Calculated mean nearest-neighbour distance and density of states near the Fermi level for films that contain yttrium

The table below lists the mean nearest-neighbour distance and density of states near the Fermi level of 8 films that contain yttrium, calculated with PBEsol in the unnamed plane-wave code.

| crystal | crystal structure | film | mean nearest-neighbour distance (Å) | DOS within 0.2 eV of the Fermi level (states/eV per atom) |
|---|---|---|---|---|
| YMn2GeC(100) | Cmcm | 7.4 Å | 2.051 | 0.75 |
| YRu2P2(100) | I4/mmm | 4.0 Å | 2.389 | 0.75 |
| YNi(001) | – | 11 Å, Ni at the surface | 2.586 | 0.63 |
| Y4Ni3Si(001) | – | 11 Å, Si at the surface | 2.591 | 0.84 |
| YSe(001) | rock salt | 8.5 Å | 2.758 | 0.38 |
| YScSb(100) | P4/nmm | 4.3 Å | 2.986 | 1.74 |
| Th8Y2Al5(101) | – | 11 Å, Y at the surface | 3.016 | 1.21 |
| LaY(001) | – | 10 Å, La at the surface | 3.517 | 1.76 |

The mean nearest-neighbour distance ranges from 2.051 Å for YMn2GeC(100) up to 3.517 Å for LaY(001). The table suggests that the density of states near the Fermi level generally follows the mean nearest-neighbour distance: crystals whose mean nearest-neighbour distance is larger mostly have a density of states near the Fermi level that is higher too. The tendency does not hold for YSe(001) and YMn2GeC(100). With a larger mean nearest-neighbour distance (2.758 Å against 2.051 Å), YSe(001) still has a lower density of states near the Fermi level (0.38 states/eV per atom against 0.75 states/eV per atom).